### Electron affinity and band gap in films that contain germanium, computed values

The table lists electron affinity and band gap for 9 films that contain germanium, all calculated at the LDA level with CP2K 2026.2. Before these calculations, all structures had been relaxed using PBEsol.

| crystal | crystal structure | film | electron affinity (eV) | band gap (eV) |
|---|---|---|---|---|
| NaTlGeF6(110) | F-43m | 11.7 Å | 2.784 | 5.07 |
| SiGeN2O(001) | P2_1 | 19.2 Å | 4.005 | 2.83 |
| SiGe2Sn(11-20) | P3m1 | 4.1 Å, H-capped | 2.788 | 2.50 |
| Si2GeSn(11-20) | P3m1 | 6.1 Å, H-capped | 3.192 | 1.84 |
| Si2Ge3Sn(100) | I-4m2 | 4.1 Å, H-capped | 3.115 | 1.47 |
| SiGeO4(100) | Pmn2_1 | 8.3 Å | 6.145 | 1.00 |
| SiGe4(100) | C2/m | 17.2 Å, H-capped | 3.580 | 0.68 |
| Ge4SnTe3Se2(010) | Cm | 8.2 Å | 4.260 | 0.60 |
| GeSn3C2(11-20) | P3m1 | 3.7 Å | 4.378 | 0.56 |

Crystals with a larger band gap mostly have a smaller electron affinity, though not in every case. Compare SiGeN2O(001) with Si2Ge3Sn(100). The band gap of SiGeN2O(001) is 2.83 eV, that of Si2Ge3Sn(100) 1.47 eV, and yet the electron affinity of SiGeN2O(001) (4.005 eV) is larger than that of Si2Ge3Sn(100) (3.115 eV). At 6.145 eV, the electron affinity of SiGeO4(100) is the largest in the set, while NaTlGeF6(110) sits at the bottom with 2.784 eV.